# Defect formation energy and maximum shift of a host atom of point defects in crystals that contain sulfur

Calculated defect formation energy and maximum shift of a host atom for 19 point defects in crystals that contain sulfur. Method SevenNet-l3i5, program SevenNet.

| crystal | crystal structure | defect | defect formation energy (eV) | max. shift of a host atom (Å) |
|---|---|---|---|---|
| MgCd2Te2S | I-4m2 | H interstitial, cell of 31 atoms | 0.54 | 0.929 |
| Zr2SN2 | P6_3/mmc | Zr vacancy, cell of 39 atoms | 9.99 | 0.184 |
| ZnCdSeS | P3m1 | Se-on-S antisite (next to 4 Zn), cell of 32 atoms | 0.04 | 0.095 |
| Cd2SeS | P3m1 | Se-on-S antisite (site 1 of 2), cell of 32 atoms | 0.03 | 0.090 |
| Cu6Hg3As4S12 | R3 | As-on-S antisite (site 4 of 4), cell of 25 atoms | 0.73 | 0.196 |
| BeSO4 | I-4 | Be vacancy, cell of 29 atoms | 9.23 | 0.159 |
| CdZnS2 | P3m1 | S vacancy (next to 3 Cd and 1 Zn), cell of 35 atoms | 2.12 | 0.590 |
| MgCd5S6 | P3m1 | Cd-on-Mg antisite, cell of 48 atoms | 1.52 | 0.103 |
| ZrSO | P4/nmm | Li interstitial, cell of 25 atoms | 1.01 | 0.159 |
| TaSnS2 | P6_3/mmc | O interstitial, cell of 33 atoms | -2.02 | 0.410 |
| ZnS | P6_3mc | S vacancy (site 1 of 3), cell of 35 atoms | 2.29 | 0.611 |
| MgZn2S3 | P3m1 | S interstitial, cell of 25 atoms | 1.88 | 1.046 |
| KCrP2S7 | C2 | S interstitial, cell of 34 atoms | 0.63 | 1.240 |
| PtS | P4_2/mmc | Pt vacancy, −1% biaxial strain in the (001) plane, cell of 31 atoms | 0.85 | 0.156 |
| PbS | rock salt | O interstitial, cell of 33 atoms | -0.26 | 0.435 |
| NiS | R3m | Ni interstitial, cell of 31 atoms | 0.42 | 0.298 |
| Zn5TeSeS3 | R3m | Te-on-S antisite (site 2 of 3), cell of 30 atoms | 0.89 | 0.226 |
| Ge3SnSe3S | R3m | Ge vacancy (next to 3 S and 3 Se), cell of 31 atoms | 0.22 | 0.399 |
| Li3PS4 | I-42m | P-on-S antisite, cell of 32 atoms | 1.90 | 0.089 |

The table gives no clear link between defect formation energy and maximum shift of a host atom. Range of maximum shift of a host atom: from 0.089 Å for the P-on-S antisite in Li3PS4 to 1.240 Å for the S interstitial in KCrP2S7. Crystals that contain magnesium: 3, mean maximum shift of a host atom 0.693 Å. All others: mean 0.334 Å.

All defects are neutral, and defect energies are given for exchange of atoms with the pure elements.